**Computed density of states near the Fermi level and maximum zone-centre phonon frequency without LO shift for a set of crystals of two elements**

The table below lists the density of states near the Fermi level and maximum zone-centre phonon frequency without LO shift of 12 crystals of two elements, all calculated with r2SCAN in the unnamed code.

| crystal | structure | DOS within 0.2 eV of the Fermi level (states/eV per atom) | max. phonon at Γ, no LO shift (cm⁻¹) |
|---|---|---|---|
| Ni3Sn4 | C2/m | 0.39 | 242 |
| In3Ag2 | P-3m1 | 0.37 | 132 |
| CaGa2 | P6_3/mmc | 0.09 | 240 |
| NbW3 | Cu3Au type | 1.40 | 229 |
| SrCd4 | I4/mmm | 0.52 | 145 |
| ReGe2 | I4/mmm | 0.50 | 256 |
| WMo2 | CdI2 type | 0.50 | 242 |
| CoSi | Pnma | 0.48 | 469 |
| Nb2W3 | I4/mmm | 0.49 | 254 |
| Zr3In | I4/mmm | 0.84 | 202 |
| Ge3Sn | P-4m2 | 0.03 | 263 |
| VSe | WC type | 0.87 | 302 |

- In this set, no crystal exceeds NbW3 in density of states near the Fermi level (1.40 states/eV per atom), and none falls below Ge3Sn (0.03 states/eV per atom).
- The density of states near the Fermi level does not follow the maximum zone-centre phonon frequency without LO shift in any recognisable way across this set.
- If we separate out the 3 crystals that contain tungsten, their mean density of states near the Fermi level comes to 0.80 states/eV per atom, while the rest average 0.45 states/eV per atom.